Calculated lattice parameter c and formation energy of crystals of space group P3_212

This table holds calculated lattice parameter c and formation energy for 7 crystals of space group P3_212, obtained with PBEsol in VASP.

```
crystal  c (Å)  formation energy (eV/atom)
AlMoSi    6.57                      -0.457
TaSiGe    6.64                      -0.423
AlMoGe    6.66                      -0.317
MoSiGe    6.67                      -0.356
TaGaSi    6.70                      -0.346
TaSiAs    6.73                      -0.322
TaSiSn    6.97                      -0.151
```

On the whole, the lattice parameter c rose with the formation energy, though not in every case. One exception was AlMoGe: its formation energy was higher than that of TaGaSi (-0.317 eV/atom against -0.346 eV/atom), yet its lattice parameter c was smaller (6.66 Å against 6.70 Å). The lowest formation energy in the table belonged to AlMoSi (-0.457 eV/atom), the highest to TaSiSn (-0.151 eV/atom).